The following entries cover 13 crystals of space group Imm2. Their maximum zone-centre phonon frequency without LO shift and lattice thermal conductivity at 300 K are calculated values, obtained with PBEsol in VASP 6.6.1.

```json
[
  {"crystal": "MgCd2Te3", "max. phonon at Γ, no LO shift (cm⁻¹)": 249, "lattice thermal conductivity at 300 K (W/(m K))": 5},
  {"crystal": "ZnCd2SeS2", "max. phonon at Γ, no LO shift (cm⁻¹)": 307, "lattice thermal conductivity at 300 K (W/(m K))": 9},
  {"crystal": "MgZn2Se2S", "max. phonon at Γ, no LO shift (cm⁻¹)": 344, "lattice thermal conductivity at 300 K (W/(m K))": 11},
  {"crystal": "Al2InSbP2", "max. phonon at Γ, no LO shift (cm⁻¹)": 424, "lattice thermal conductivity at 300 K (W/(m K))": 19},
  {"crystal": "In5As4P", "max. phonon at Γ, no LO shift (cm⁻¹)": 307, "lattice thermal conductivity at 300 K (W/(m K))": 21},
  {"crystal": "Si9Pb", "max. phonon at Γ, no LO shift (cm⁻¹)": 497, "lattice thermal conductivity at 300 K (W/(m K))": 25},
  {"crystal": "Ga3SbP2", "max. phonon at Γ, no LO shift (cm⁻¹)": 362, "lattice thermal conductivity at 300 K (W/(m K))": 25},
  {"crystal": "Al3SbP2", "max. phonon at Γ, no LO shift (cm⁻¹)": 428, "lattice thermal conductivity at 300 K (W/(m K))": 28},
  {"crystal": "Al2GaP3", "max. phonon at Γ, no LO shift (cm⁻¹)": 440, "lattice thermal conductivity at 300 K (W/(m K))": 39},
  {"crystal": "Si9Ge", "max. phonon at Γ, no LO shift (cm⁻¹)": 502, "lattice thermal conductivity at 300 K (W/(m K))": 50},
  {"crystal": "Al2BAs3", "max. phonon at Γ, no LO shift (cm⁻¹)": 598, "lattice thermal conductivity at 300 K (W/(m K))": 53},
  {"crystal": "B3SbP2", "max. phonon at Γ, no LO shift (cm⁻¹)": 791, "lattice thermal conductivity at 300 K (W/(m K))": 141},
  {"crystal": "AlB2N3", "max. phonon at Γ, no LO shift (cm⁻¹)": 944, "lattice thermal conductivity at 300 K (W/(m K))": 154}
]
```

There is a general tendency for the maximum zone-centre phonon frequency without LO shift to be higher in crystals with a higher lattice thermal conductivity at 300 K. One exception is In5As4P: its lattice thermal conductivity at 300 K of 21 W/(m K) is higher than the 11 W/(m K) of MgZn2Se2S, but its maximum zone-centre phonon frequency without LO shift, 307 cm⁻¹, is lower than that of MgZn2Se2S, 344 cm⁻¹. Descending a group in one element gives the series B3SbP2 141 W/(m K), Al3SbP2 28 W/(m K), Ga3SbP2 25 W/(m K), and the lattice thermal conductivity at 300 K falls at every step.